### Band gap and effective hole mass for a set of crystals of three elements

Below are the band gap and effective hole mass of 8 crystals of three elements. The values come from PBE+D3 calculations done in CP2K, not from measurement.

| crystal | structure | band gap (eV) | hole mass (mₑ) |
|---|---|---|---|
| BaLiBi | P-62m | 0.469 | 0.14 |
| Al3Sb2As | I-4m2 | 1.022 | 0.18 |
| Sb2Te2S | R3m | 0.414 | 0.20 |
| AlBAs2 | R3m | 0.516 | 0.22 |
| Al6AsP5 | P3m1 | 1.360 | 0.39 |
| NaAlS2 | I4_1/amd | 2.109 | 0.46 |
| TeSO6 | R-3 | 0.882 | 2.76 |
| GeCO4 | P2_1 | 3.456 | 3.99 |

The effective hole mass ranges from 0.14 mₑ for BaLiBi to 3.99 mₑ for GeCO4. As a rule, the band gap tends to be larger where the effective hole mass is larger. An example that does not fit is AlBAs2, whose effective hole mass (0.22 mₑ) is larger than that of Al3Sb2As (0.18 mₑ), although its band gap (0.516 eV) is smaller than that of Al3Sb2As (1.022 eV). If we take only the 4 crystals that contain aluminium, the mean effective hole mass is 0.31 mₑ, compared with 1.77 mₑ for the remaining ones.